The table below lists 15 point defects in crystals that contain germanium with their change in volume per atom and distance to the site's neighbours. All values were calculated with PBEsol in GPAW 26.7.0.

| crystal | crystal structure | defect | change in volume (%) | mean distance to neighbours (Å) |
|---|---|---|---|---|
| Ge3N4 | P6_3/m | 6.25% C | 1.06 | 1.90 |
| Si5Ge3Sn3C5 | Pm | 20% B | 1.65 | 1.92 |
| SiGe | P-6m2 | B-doped, cell of 36 atoms | -2.44 | 2.11 |
| Si3Ge | P-4m2 | P-doped, cell of 32 atoms | -1.21 | 2.34 |
| Si5Ge | Pm | 5% Ga | 0.69 | 2.41 |
| SiGe6 | Cm | 4.17% Ga | 0.12 | 2.43 |
| SiGe5 | P3m1 | 10% Ga | 0.11 | 2.47 |
| Si2Ge3Sn | Cm | 8.33% Al | 0.45 | 2.49 |
| Ge3Sn | P-4m2 | 4.17% Al | 0.01 | 2.50 |
| Cu2HgGeS4 | I-42m | 10% Cd | 2.57 | 2.51 |
| GeSn | R-3m | Ga-doped, cell of 28 atoms | -1.57 | 2.53 |
| CsGeI2Br | Pmm2 | 25% Se | -2.40 | 2.58 |
| SiGe3Sn4 | P3m1 | Mn-doped, +3% biaxial strain in the (0001) plane, cell of 32 atoms | -1.59 | 2.63 |
| GeS | R3m | 6.25% Sb | 1.68 | 2.75 |
| SiGe2Sn | R3m | Bi-doped, cell of 32 atoms | 1.04 | 2.76 |

Cu2HgGeS4 with 10% Cd has the largest change in volume per atom of all entries (2.57 %), while B-doped SiGe has the smallest (-2.44 %). For these crystals, the change in volume per atom and the distance to the site's neighbours appear to be unrelated.